Using PBEsol in GPAW, the minimum direct gaps were calculated for 9 crystals that contain zirconium, and the results are tabulated below. The crystal structures had been relaxed beforehand with PBE. The mean atomic mass is fixed by the formula and does not depend on the calculations.

| crystal | structure | minimum direct gap (eV) | mean atomic mass (u) |
|---|---|---|---|
| ZrTiS4 | P4/nbm | 0.2 | 45 |
| Cs4ZrSnI12 | R-3m | 0.6 | 126 |
| Ba2ZrTiO6 | P4mm | 2.4 | 51 |
| RbZr2BiO6 | P4/mmm | 2.5 | 57 |
| Zr3Ti2Pb5O15 | R3m | 2.6 | 66 |
| Sr2ZrSnO6 | Amm2 | 2.7 | 48 |
| ZrTi2Pb3O9 | P4mm | 2.8 | 64 |
| Ba2SrZr3O9 | P-3m1 | 3.3 | 52 |
| Ba2SrZr2SnO9 | P3m1 | 4.0 | 54 |

Values of minimum direct gap range from 0.2 eV for ZrTiS4 to 4.0 eV for Ba2SrZr2SnO9. The minimum direct gap does not follow the mean atomic mass in any clear way here. Of the entries, 3 contain strontium. Their mean minimum direct gap is 3.3 eV, compared with 1.8 eV for the others.

Not all of these crystals need be makeable, as calculations of this kind do not show that, and some exist only on paper.